I calculated the band gaps of 9 crystals of space group P3m1 that contain selenium with rev-vdW-DF2, using CP2K, and the table lists the results. The structures used here had been relaxed beforehand with r2SCAN, not with the method of the calculations themselves. Unlike the other columns, the mean atomic mass comes from the formula and not from any calculation.

| crystal | mean atomic mass (u) | band gap (eV) |
|---|---|---|
| Hg3Te2Se | 156 | 0.00 |
| Cd3Te2Se | 112 | 0.16 |
| Cd3HgSe4 | 107 | 0.00 |
| Zn2Hg2TeSe2S | 106 | 0.00 |
| ZnHgSeS | 94 | 0.16 |
| Zn3Te2Se | 88 | 0.42 |
| Zn4TeSeS2 | 67 | 0.15 |
| Zn2Cd2SeS3 | 66 | 1.03 |
| MgZnSeS | 50 | 1.77 |

In the series Zn3Te2Se 0.42 eV, Cd3Te2Se 0.16 eV, Hg3Te2Se 0.00 eV a single element is replaced by the next one down its group each time, and each replacement lowers the band gap. I see a general tendency for the band gap to be smaller in crystals whose mean atomic mass is higher.

Cd3Te2Se has a higher mean atomic mass than Zn2Hg2TeSe2S (112 u against 106 u), yet its band gap is larger: 0.16 eV against 0.00 eV. Taking only the 4 crystals that contain mercury, I get a mean band gap of 0.04 eV. For the rest the mean is 0.71 eV. With mean atomic masses of 67 u and 66 u, Zn4TeSeS2 and Zn2Cd2SeS3 are almost alike in this respect. Their band gaps, 0.15 eV and 1.03 eV, are not.